This table covers 18 crystals that contain silver. Its columns give the density and minimum optical phonon frequency, computed with r2SCAN using the unnamed code. The mean atomic mass is the exception among the columns. It follows from the formula alone.

```
crystal      structure  density (g/cm³)  min. optical phonon at Γ (cm⁻¹)  mean atomic mass (u)
Ag2GeO3           Pmmn             6.78                             40.2                    56
LaAgO2            R-3m             5.95                             84.3                    70
K5AgTe3          P-62m             2.88                             17.4                    76
ZnAg2SnSe3S         Cm             5.46                             34.5                    84
Ag3IBr2          P-3m1             6.57                             32.3                   102
Ag2SiO3           Pmmn             6.31                             40.1                    49
Al2Ag2SeS3          C2             4.19                             29.9                    56
ZnGaAgSe3           Cm             5.49                             35.0                    80
InAg             P-3m1             8.72                             32.9                   111
Cs2ScAgCl6       Fm-3m             3.65                             48.4                    63
Ag3Br2Cl         P-3m1             6.19                             37.3                    86
Ag5Sn              R32             9.99                             64.9                   110
TlCd2AgSe4       I-42m             6.09                             32.8                   107
Ni2AgSn        Heusler             9.96                            145.2                    86
TlAgTe           P-6m2             7.86                             28.4                   147
InAgGeSe4          I-4             5.43                             45.8                    87
Cs2YAgF6         Fm-3m             4.88                             41.1                    58
Zn2GaAgSe4       I-42m             5.45                             45.9                    78
```

Ni2AgSn has the highest minimum optical phonon frequency here, 145.2 cm⁻¹. K5AgTe3 has the lowest, 17.4 cm⁻¹. Now compare the mean atomic mass with the minimum optical phonon frequency. In this table there is no clear relation between them. Look at the 3 crystals that contain tin. On average their minimum optical phonon frequency is 81.5 cm⁻¹. For the rest it is 39.5 cm⁻¹.